# Calculated elastic constant C11, mean nearest-neighbour distance and Debye temperature of crystals that contain copper

We calculate the elastic constant C11, mean nearest-neighbour distance and Debye temperature of 10 crystals that contain copper with PET-OMat-S, using UPET, and collect the results in the table below.

```
crystal     structure  C11 (GPa)  mean nearest-neighbour distance (Å)  elastic Debye temperature (K)
Mg3Cu3P4        P-43m      107.3                                2.422                          328.5
FeCuSbAs         P3m1      132.7                                2.474                          247.0
CoNi2Cu2          R3m      313.8                                2.478                          434.1
TiVMnCu          P4mm      259.7                                2.526                          364.9
Cu2PI            R-3m      109.9                                2.532                          222.7
Al3NiCuRu        P3m1      269.4                                2.532                          315.9
NbAlNiCu         P4mm      216.0                                2.549                          421.2
Al7CuRu8       I4/mmm      346.7                                2.588                          480.3
Cu2HgGeTe4      I-42m       61.7                                2.638                          183.1
CuAgRu           P3m1      290.3                                2.649                          328.6
```

The elastic constant C11 and the mean nearest-neighbour distance show no clear relation in this table. The mean nearest-neighbour distance ranges from 2.422 Å for Mg3Cu3P4 up to 2.649 Å for CuAgRu. These calculations do not tell us whether all of these crystals can be made. Some of them exist only on paper.